Band gap and ionisation energy for a set of films that contain tantalum

This table gives the band gap and ionisation energy for 6 films that contain tantalum. The values come from calculations with r2SCAN, done in the unnamed code.

```
crystal,crystal structure,film,band gap (eV),ionisation energy (eV)
TaC(110),zinc blende,6.8 Å,0.284,4.33
TaAgS3(110),Cmcm,6.5 Å,0.587,5.62
Li2TaSbO6(11-20),R-3,7.8 Å,2.782,7.48
TaGaO4(001),P2/c,7.4 Å,3.454,7.07
ScHfTaO6(100),P4_2nm,9.6 Å,4.163,8.09
LaTaO4(010),P2/c,5.7 Å,4.891,7.09
```

Crystals with a larger band gap mostly have a higher ionisation energy as well. There are exceptions. The tendency fails for TaGaO4(001) and Li2TaSbO6(11-20). Of the two, TaGaO4(001) has the larger band gap, with 3.454 eV against 2.782 eV. But the ionisation energy of TaGaO4(001) is lower: 7.07 eV against 7.48 eV.